The table below lists the volume per atom and shear modulus of 7 crystals of space group P3m1 that contain sulfur, calculated with optB88-vdW in SIESTA.

| crystal | volume per atom (Å³) | shear modulus (GPa) |
|---|---|---|
| CdHgS2 | 26.797 | 12.92 |
| Cd3HgSeS3 | 27.178 | 13.88 |
| Ga3InSe2S2 | 25.499 | 16.97 |
| Zn6Te2Se3S | 24.567 | 23.17 |
| ZrSeS | 24.441 | 25.05 |
| HfSeS | 23.966 | 26.55 |
| ZnBeS2 | 17.379 | 38.23 |

The volume per atom and the shear modulus tend to move in opposite directions: a larger volume per atom usually comes with a lower shear modulus. Not every pair follows the pattern. For Cd3HgSeS3 and CdHgS2, the volumes per atom are 27.178 Å³ and 26.797 Å³, so Cd3HgSeS3 has the larger volume per atom, yet the shear moduli are 13.88 GPa and 12.92 GPa, and the shear modulus of Cd3HgSeS3 is the higher one. ZnBeS2 shows the highest shear modulus in the table (38.23 GPa), while the lowest belongs to CdHgS2 (12.92 GPa).